The table lists maximum atomic spin moment, density of states near the Fermi level and work function for 10 films with (110) faces, calculated with PBEsol in GPAW.

| crystal | crystal structure | film | max. spin moment of an atom (μB) | DOS within 0.2 eV of the Fermi level (states/eV per atom) | work function (eV) |
|---|---|---|---|---|---|
| Zn2FeO3(110) | – | 9 Å, Fe at the surface | 3.4 | 0.385 | 4.011 |
| MnAl2Co(110) | – | 8 Å, Al at the surface | 2.7 | 0.815 | 4.780 |
| Mn2Fe3Ni5(110) | – | 9 Å, Mn at the surface | 3.6 | 0.909 | 4.486 |
| FeCo3(110) | Pmmm | 8.0 Å | 2.7 | 1.074 | 5.213 |
| Al3Co5Pt2(110) | – | 10 Å, Pt at the surface | 1.4 | 0.975 | 5.416 |
| MnAlNi2(110) | – | 8 Å, Mn at the surface | 3.5 | 0.628 | 4.813 |
| Co5Ir2(110) | – | 9 Å, Ir at the surface | 1.7 | 1.352 | 5.238 |
| FeCoNi2(110) | Pmmm | 4.0 Å | 2.7 | 1.022 | 5.131 |
| Fe3Co(110) | P4/mmm | 4.0 Å | 2.6 | 1.002 | 4.887 |
| FeCu(110) | P4/mmm | 5.2 Å | 2.9 | 1.062 | 4.580 |

Maximum atomic spin moment spans from 1.4 μB for Al3Co5Pt2(110) to 3.6 μB for Mn2Fe3Ni5(110). Maximum atomic spin moment tends to be smaller where work function is larger. FeCo3(110) and Fe3Co(110) go against this: FeCo3(110) has the larger work function (5.213 eV against 4.887 eV) but the larger maximum atomic spin moment (2.7 μB against 2.6 μB). With work function at 5.213 eV for FeCo3(110) and 5.238 eV for Co5Ir2(110), maximum atomic spin moment still separates them: 2.7 μB and 1.7 μB. Mean maximum atomic spin moment: 2.3 μB for the 6 crystals that contain cobalt, 3.4 μB for the others.